## Point defects in crystals that contain caesium: calculated substitution energy, distance to the site's neighbours and gap between filled and empty levels

In this example we computed the substitution energy, distance to the site's neighbours and gap between filled and empty levels of 10 point defects in crystals that contain caesium. Every calculation used PBEsol and was run in VASP 6.6.1.

```
crystal    crystal structure                      defect  substitution energy (eV)  mean distance to neighbours (Å)  gap between filled and empty levels (eV)
Cs2PdBr4              P4/mmm  Se-doped, cell of 28 atoms                      2.06                            2.322                                      0.09
CsRbSCl6               F-43m  Se-doped, cell of 36 atoms                     -1.06                            2.407                                      2.20
CsCdBr3             P6_3/mmc  Al-doped, cell of 30 atoms                      0.63                            2.539                                      0.00
CsKH2F4                 I422  Ba-doped, cell of 32 atoms                      0.69                            2.704                                      0.00
CsAg2Br3                Cmcm  Cl-doped, cell of 24 atoms                     -0.05                            2.709                                      2.12
Cs2YAgCl6              Fm-3m  Sr-doped, cell of 40 atoms                      2.09                            2.804                                      0.00
CsF                rock salt   K-doped, cell of 32 atoms                      0.07                            2.806                                      5.35
Cs6ZnSnS6                 Cm  Cl-doped, cell of 28 atoms                     -0.16                            2.835                                      0.24
Cs2SnI6                Fm-3m  In-doped, cell of 36 atoms                      0.29                            2.909                                      0.00
Cs2P3                   Fmmm   K-doped, cell of 30 atoms                      0.26                            3.473                                      0.71
```

Next we compared the substitution energy with the gap between filled and empty levels. Crystals with a higher substitution energy mostly had a smaller gap between filled and empty levels, though not in every case. Not all crystals followed this. Compared with In-doped Cs2SnI6, Se-doped Cs2PdBr4 had a higher substitution energy, 2.06 eV against 0.29 eV, and still a larger gap between filled and empty levels, 0.09 eV against 0.00 eV.